Table lists 8 crystals of space group P-4m2 with volume per atom, density and band gap, calculated with r2SCAN in the unnamed code.

```
crystal  volume per atom (Å³)  density (g/cm³)  band gap (eV)
HfSnO4                 11.303             8.84           2.58
Ga3InN4                12.338             6.39           1.24
CdGeAs2                25.407             5.47           0.00
AlBP2                  15.895             2.60           1.04
ZrSnO4                 11.431             6.63           2.54
Si3Ge                  20.725             3.14           0.57
NaTlS2                 27.961             4.33           1.08
SiC3                    7.996             3.33           1.67
```

- Of all entries, NaTlS2 has the largest volume per atom and SiC3 the smallest (27.961 Å³ and 7.996 Å³).
- Crystals with a larger volume per atom mostly have a smaller band gap.
- Exception: NaTlS2 has the larger volume per atom (27.961 Å³ vs 20.725 Å³ for Si3Ge), but its band gap is larger (1.08 eV vs 0.57 eV).